## Elastic constant C13, elastic constant C12 and elastic constant C33 of crystals of space group I4/mmm

For 18 crystals of space group I4/mmm, elastic constant C13, elastic constant C12 and elastic constant C33 were calculated with PET-OMat-S, using UPET 0.3.1. Mean atomic masses come from the formulas, not from the calculations.

```json
[
  {"crystal": "SnPb4Se5", "C13 (GPa)": 10.5, "C12 (GPa)": 46.2, "mean atomic mass (u)": 134.2, "C33 (GPa)": 108},
  {"crystal": "Be12Co", "C13 (GPa)": 32.0, "C12 (GPa)": 33.9, "mean atomic mass (u)": 12.9, "C33 (GPa)": 292},
  {"crystal": "CdCu2S2", "C13 (GPa)": 35.2, "C12 (GPa)": 33.7, "mean atomic mass (u)": 60.7, "C33 (GPa)": 92},
  {"crystal": "YScPb", "C13 (GPa)": 36.7, "C12 (GPa)": 43.1, "mean atomic mass (u)": 113.7, "C33 (GPa)": 122},
  {"crystal": "Ga", "C13 (GPa)": 41.4, "C12 (GPa)": 56.4, "mean atomic mass (u)": 69.7, "C33 (GPa)": 58},
  {"crystal": "Al4In", "C13 (GPa)": 46.2, "C12 (GPa)": 48.6, "mean atomic mass (u)": 44.5, "C33 (GPa)": 82},
  {"crystal": "KAg2BN2", "C13 (GPa)": 60.3, "C12 (GPa)": 68.1, "mean atomic mass (u)": 48.9, "C33 (GPa)": 114},
  {"crystal": "ZrGa2Fe2", "C13 (GPa)": 85.9, "C12 (GPa)": 155.8, "mean atomic mass (u)": 68.5, "C33 (GPa)": 191},
  {"crystal": "Nb2Cr2C3", "C13 (GPa)": 93.0, "C12 (GPa)": 119.2, "mean atomic mass (u)": 46.5, "C33 (GPa)": 557},
  {"crystal": "Hf2WC3", "C13 (GPa)": 103.5, "C12 (GPa)": 183.0, "mean atomic mass (u)": 96.1, "C33 (GPa)": 589},
  {"crystal": "Cu4Ag3", "C13 (GPa)": 107.2, "C12 (GPa)": 89.2, "mean atomic mass (u)": 82.5, "C33 (GPa)": 120},
  {"crystal": "ZrH2", "C13 (GPa)": 109.3, "C12 (GPa)": 102.8, "mean atomic mass (u)": 31.1, "C33 (GPa)": 138},
  {"crystal": "Zr3CN2", "C13 (GPa)": 111.3, "C12 (GPa)": 163.0, "mean atomic mass (u)": 52.3, "C33 (GPa)": 466},
  {"crystal": "Ti4CN2", "C13 (GPa)": 116.2, "C12 (GPa)": 116.8, "mean atomic mass (u)": 33.1, "C33 (GPa)": 394},
  {"crystal": "Co4Pd", "C13 (GPa)": 127.9, "C12 (GPa)": 58.4, "mean atomic mass (u)": 68.4, "C33 (GPa)": 216},
  {"crystal": "FeCo2Ni", "C13 (GPa)": 135.8, "C12 (GPa)": 149.9, "mean atomic mass (u)": 58.1, "C33 (GPa)": 229},
  {"crystal": "HfMo2Si2", "C13 (GPa)": 147.8, "C12 (GPa)": 237.6, "mean atomic mass (u)": 85.3, "C33 (GPa)": 325},
  {"crystal": "MnFe3Pt4", "C13 (GPa)": 151.8, "C12 (GPa)": 74.3, "mean atomic mass (u)": 125.3, "C33 (GPa)": 253}
]
```

Of all crystals here, HfMo2Si2 has the highest elastic constant C12 and CdCu2S2 the lowest. Where the elastic constant C12 is higher, the elastic constant C13 is usually higher too. An exception: Hf2WC3 has a higher elastic constant C12 than MnFe3Pt4 (183.0 GPa against 74.3 GPa), while its elastic constant C13 is lower (103.5 GPa against 151.8 GPa). 4 crystals here contain carbon. Their elastic constant C12 averages 145.5 GPa, against 85.6 GPa for the others.